**Crystals with the Heusler structure compared by maximum zone-centre phonon frequency without LO shift and lattice parameter a**

Calculated values only: maximum zone-centre phonon frequency without LO shift and lattice parameter a of 15 crystals with the Heusler structure, obtained with CP2K at the PBE level.

| crystal | max. phonon at Γ, no LO shift (cm⁻¹) | a (Å) |
|---|---|---|
| TiZnIr2 | 240.30 | 6.128 |
| LiAl2Ir | 435.75 | 6.039 |
| Ta2CdMo | 187.38 | 6.597 |
| LiAg2Ge | 306.37 | 6.452 |
| LiInAg2 | 279.80 | 6.647 |
| Ca2AuAs | 189.75 | 7.283 |
| NbAlOs2 | 302.46 | 6.212 |
| AlFe2W | 343.03 | 5.844 |
| LiZn2Ir | 361.24 | 6.052 |
| LiIn2Pt | 282.90 | 6.633 |
| IrWGe2 | 202.32 | 6.213 |
| LiGaAg2 | 344.63 | 6.381 |
| LiAg2Sb | 221.46 | 6.784 |
| LiGa2Ir | 363.58 | 6.105 |
| TaAlOs2 | 300.27 | 6.204 |

Between Ta2CdMo (187.38 cm⁻¹) and LiAl2Ir (435.75 cm⁻¹) lies the whole spread of maximum zone-centre phonon frequency without LO shift in this table. In general, the maximum zone-centre phonon frequency without LO shift falls as the lattice parameter a rises, with a few departures. Compare LiAg2Ge with TiZnIr2. The lattice parameter a of LiAg2Ge is 6.452 Å, that of TiZnIr2 6.128 Å, and yet the maximum zone-centre phonon frequency without LO shift of LiAg2Ge (306.37 cm⁻¹) is higher than that of TiZnIr2 (240.30 cm⁻¹). Here too the tendency breaks down. With 6.633 Å, LiIn2Pt has a larger lattice parameter a than IrWGe2 (6.213 Å). Its maximum zone-centre phonon frequency without LO shift of 282.90 cm⁻¹ is nonetheless higher than the 202.32 cm⁻¹ found for IrWGe2. For NbAlOs2 the lattice parameter a is 6.212 Å and for IrWGe2 it is 6.213 Å, nearly equal. The maximum zone-centre phonon frequency without LO shift, however, is 302.46 cm⁻¹ for NbAlOs2 and 202.32 cm⁻¹ for IrWGe2. Averaged over the 4 crystals that contain aluminium, the maximum zone-centre phonon frequency without LO shift is 345.38 cm⁻¹, against 270.88 cm⁻¹ for the rest.